Crystals that contain sulfur: calculated density and volume per atom

The following table gives the density and volume per atom of 11 crystals that contain sulfur, as calculated with revPBE+D4 in GPAW 26.7.0. The mean atomic mass required no calculation of the crystal and was obtained from the formula alone.

\begin{tabular}{lrrr}
\hline
crystal & density (g/cm³) & mean atomic mass (u) & volume per atom (Å³) \\
\hline
BeS (zinc blende) & 2.45 & 21 & 13.91 \\
MnS (zinc blende) & 4.88 & 43 & 14.79 \\
ZnS (wurtzite) & 4.19 & 49 & 19.30 \\
ZrS2 (CdI2 type) & 3.96 & 52 & 21.69 \\
MoS2 (P-3m1) & 5.43 & 53 & 16.32 \\
SnS2 (CdI2 type) & 4.65 & 61 & 21.76 \\
ZrS (rock salt) & 5.93 & 62 & 17.25 \\
HfS2 (CdI2 type) & 6.21 & 81 & 21.64 \\
TaS2 (CdI2 type) & 7.34 & 82 & 18.47 \\
WS2 (P6\_3/mmc) & 8.14 & 83 & 16.86 \\
PtS2 (CdI2 type) & 8.67 & 86 & 16.55 \\
\hline
\end{tabular}

The density was highest for PtS2, at 8.67 g/cm³, and lowest for BeS, at 2.45 g/cm³. A tendency was apparent for the density to be higher in crystals whose mean atomic mass was higher.

An exception to this tendency was ZrS2: its mean atomic mass was higher than that of MnS (52 u against 43 u), yet its density was lower (3.96 g/cm³ against 4.88 g/cm³). ZrS2 was less dense than MnS even though its atoms were heavier. The explanation was the volume per atom, which was 21.69 Å³ for ZrS2 compared with 14.79 Å³ for MnS.